Calculated effective hole mass and band gap of crystals of three elements

The effective hole mass and band gap shown here for 8 crystals of three elements are calculated values. GPAW 26.7.0 was used, with r2SCAN as the method.

| crystal | structure | hole mass (mₑ) | band gap (eV) |
|---|---|---|---|
| Cs2HI | P4/mbm | 3.276 | 3.29 |
| YNbO4 | I-4m2 | 2.815 | 2.32 |
| BaTiO3 | I4/m | 2.193 | 2.86 |
| Lu3NbO7 | Cmmm | 1.544 | 3.00 |
| K2Sn2Se5 | C2/c | 1.023 | 1.28 |
| Na2AgI3 | P-3m1 | 0.959 | 3.13 |
| Rb2Pt3Se4 | Fmmm | 0.759 | 1.27 |
| Cd3HgS4 | Cm | 0.321 | 1.09 |

The effective hole mass of Cs2HI, 3.276 mₑ, is the largest value in the table. At the other end, 0.321 mₑ is obtained for Cd3HgS4. Crystals with a larger effective hole mass tend to have a larger band gap as well. YNbO4 and Na2AgI3 go against this. Although the effective hole mass of YNbO4 (2.815 mₑ) is larger than that of Na2AgI3 (0.959 mₑ), a smaller band gap is obtained for YNbO4: 2.32 eV against 3.13 eV.